## Crystals of space group Fm-3m: calculated density of states near the Fermi level, formation energy and Fermi velocity

The table lists the density of states near the Fermi level, formation energy and Fermi velocity of 8 crystals of space group Fm-3m, calculated with PBE in SIESTA. Mean atomic masses are obtained from the formula and are not results of the calculations.

| crystal | mean atomic mass (u) | DOS within 0.2 eV of the Fermi level (states/eV per atom) | formation energy (eV/atom) | mean Fermi velocity (×10⁵ m/s) |
|---|---|---|---|---|
| Cu3Au | 96.90 | 0.30 | 0.010 | 11.1 |
| Ta3Nb | 158.94 | 1.40 | 0.007 | 5.5 |
| TaNb3 | 114.92 | 1.49 | 0.001 | 5.3 |
| Ni3Sb | 74.46 | 0.70 | −0.001 | 4.9 |
| NbW3 | 161.11 | 0.41 | −0.070 | 7.6 |
| TaW3 | 183.12 | 0.39 | −0.088 | 7.6 |
| Zn3Au | 98.28 | 0.20 | −0.120 | 14.8 |
| Li3Au | 54.45 | 0.33 | −0.401 | 7.4 |

- Crystals with a higher Fermi velocity tend to have a lower density of states near the Fermi level.
- NbW3 departs from this trend. Its Fermi velocity is higher than that of Li3Au (7.6 ×10⁵ m/s against 7.4 ×10⁵ m/s), yet its density of states near the Fermi level is higher (0.41 states/eV per atom against 0.33 states/eV per atom).
- Of the crystals in the table, Zn3Au has the highest Fermi velocity (14.8 ×10⁵ m/s) and Ni3Sb the lowest Fermi velocity (4.9 ×10⁵ m/s).